Density of states near the Fermi level and maximum shift of a host atom for a set of point defects in crystals that contain tungsten

Listed below are the calculated density of states near the Fermi level and maximum shift of a host atom of 6 point defects in crystals that contain tungsten. The calculations were done with PBE in Quantum ESPRESSO 7.5.

```
crystal   crystal structure                                                     defect  DOS within 0.4 eV of the Fermi level (states/eV per atom)  max. shift of a host atom (Å)
HfWO4                P4/mmm                          Cu interstitial, cell of 25 atoms                                                        0.5                          0.163
W2SiGe                 Pmm2                               Si vacancy, cell of 31 atoms                                                        0.5                          0.174
VWMo2Si8              I-4m2  Si vacancy (next to 3 Mo, 5 Si and 2 W), cell of 23 atoms                                                        0.4                          0.129
NbWCN                  Pmm2                                N vacancy, cell of 31 atoms                                                        0.3                          0.029
ZrHfW4                F-43m                        Zr-on-Hf antisite, cell of 24 atoms                                                        0.5                          0.005
TaWCN                  Pmm2                               Ta vacancy, cell of 31 atoms                                                        0.2                          0.143
```

The largest maximum shift of a host atom in the table belongs to the Si vacancy in W2SiGe, with 0.174 Å, and the smallest maximum shift of a host atom to the Zr-on-Hf antisite in ZrHfW4, with 0.005 Å. No clear trend links the density of states near the Fermi level to the maximum shift of a host atom in this table.